Crystals of space group Pm-3m that contain phosphorus: Grüneisen parameter, Poisson's ratio and volume per atom

This table holds calculated Grüneisen parameter, Poisson's ratio and volume per atom for 9 crystals of space group Pm-3m that contain phosphorus. The method is PBEsol, the program VASP 6.6.1.

\begin{tabular}{lrrr}
\hline
crystal & Grüneisen parameter at 300 K & Poisson's ratio & volume per atom (Å³) \\
\hline
La4PSe3 & 1.61 & 0.2792 & 27.1 \\
La4PS3 & 1.56 & 0.2728 & 25.0 \\
Sc4Sb3P & 1.94 & 0.2669 & 23.0 \\
La4P3Se & 1.48 & 0.2583 & 26.8 \\
Y4PS3 & 1.68 & 0.2548 & 20.7 \\
Sc4SbP3 & 1.58 & 0.2455 & 19.8 \\
LaSc3P4 & 1.57 & 0.2414 & 20.5 \\
Sc4AsP3 & 1.46 & 0.2391 & 18.6 \\
Y4As3P & 1.47 & 0.2261 & 23.3 \\
\hline
\end{tabular}

At 0.2792, the Poisson's ratio of La4PSe3 is the highest in the table. At 0.2261, that of Y4As3P is the lowest. Crystals with a higher Poisson's ratio mostly have a larger volume per atom as well. Compare Sc4SbP3 with Y4As3P: Poisson's ratio 0.2455 against 0.2261, volume per atom 19.8 Å³ against 23.3 Å³. The Poisson's ratio of Sc4SbP3 is higher, and still its volume per atom is smaller. Averaged over the 4 crystals that contain lanthanum, the Poisson's ratio is 0.2629, against 0.2465 for the others.